**Films with (110) faces: band gap and ionisation energy**

Using CP2K 2026.2 with rev-vdW-DF2, the band gap and ionisation energy were calculated for 8 films with (110) faces, and the results are collected below. The geometries were not optimised in these runs but taken from relaxations performed with PBE.

| crystal | crystal structure | film | band gap (eV) | ionisation energy (eV) |
|---|---|---|---|---|
| TiPtSi(110) | half-Heusler | 10.4 Å | 0.1 | 4.4 |
| ReMoTe2S2(110) | Imm2 | 10.2 Å | 0.2 | 4.7 |
| GaSb(110) | zinc blende | 4.4 Å | 0.9 | 4.9 |
| SiSnC2(110) | I-42d | 6.7 Å | 0.5 | 5.3 |
| TaAgS3(110) | Cmcm | 6.6 Å | 0.4 | 5.5 |
| GaCuSe2(110) | I-42d | 4.0 Å | 1.8 | 5.6 |
| Si2Sn(110) | Imma | 3.9 Å, H-capped | 3.1 | 5.7 |
| AgGaS2(110) | I-42d | 6.1 Å | 1.8 | 6.2 |

Among the crystals listed, Si2Sn(110) has the largest band gap (3.1 eV) and TiPtSi(110) the smallest (0.1 eV). A higher ionisation energy is, for the most part, accompanied by a larger band gap. The tendency does not hold for TaAgS3(110) compared with GaSb(110). Although the ionisation energy of TaAgS3(110) is higher, 5.5 eV as opposed to 4.9 eV, its band gap of 0.4 eV is smaller than the 0.9 eV of GaSb(110).